# Fermi velocity and formation energy of crystals of two elements

Each row holds one of 15 crystals of two elements, with its Fermi velocity and formation energy as calculated by SCAN+rVV10 in VASP.

```json
[
  {"crystal": "MnAg3 (Cu3Au type)", "mean Fermi velocity (×10⁵ m/s)": 9.1, "formation energy (eV/atom)": 0.06},
  {"crystal": "FeS (rock salt)", "mean Fermi velocity (×10⁵ m/s)": 2.2, "formation energy (eV/atom)": -0.33},
  {"crystal": "PbSe (CsCl type)", "mean Fermi velocity (×10⁵ m/s)": 4.6, "formation energy (eV/atom)": -0.31},
  {"crystal": "NiRh2 (Immm)", "mean Fermi velocity (×10⁵ m/s)": 2.9, "formation energy (eV/atom)": 0.05},
  {"crystal": "PdRh2 (Immm)", "mean Fermi velocity (×10⁵ m/s)": 3.4, "formation energy (eV/atom)": 0.09},
  {"crystal": "FeSe (rock salt)", "mean Fermi velocity (×10⁵ m/s)": 1.9, "formation energy (eV/atom)": -0.02},
  {"crystal": "Al2Co (antifluorite)", "mean Fermi velocity (×10⁵ m/s)": 6.0, "formation energy (eV/atom)": -0.27},
  {"crystal": "Ta3Ru (Fm-3m)", "mean Fermi velocity (×10⁵ m/s)": 5.4, "formation energy (eV/atom)": -0.28},
  {"crystal": "Al2Ir (antifluorite)", "mean Fermi velocity (×10⁵ m/s)": 8.9, "formation energy (eV/atom)": -0.89},
  {"crystal": "CoSi2 (fluorite)", "mean Fermi velocity (×10⁵ m/s)": 7.9, "formation energy (eV/atom)": -0.43},
  {"crystal": "Rh2Ir (Immm)", "mean Fermi velocity (×10⁵ m/s)": 5.3, "formation energy (eV/atom)": -0.04},
  {"crystal": "Rh2Ru (Immm)", "mean Fermi velocity (×10⁵ m/s)": 5.3, "formation energy (eV/atom)": 0.01},
  {"crystal": "AgO (P4_2/mmc)", "mean Fermi velocity (×10⁵ m/s)": 3.6, "formation energy (eV/atom)": -0.24},
  {"crystal": "SnSe (CsCl type)", "mean Fermi velocity (×10⁵ m/s)": 6.8, "formation energy (eV/atom)": -0.08},
  {"crystal": "CdSe (rock salt)", "mean Fermi velocity (×10⁵ m/s)": 3.3, "formation energy (eV/atom)": -0.58}
]
```

Knowing the Fermi velocity of a crystal here tells little about its formation energy. The Fermi velocity ranges from 1.9 ×10⁵ m/s for FeSe to 9.1 ×10⁵ m/s for MnAg3.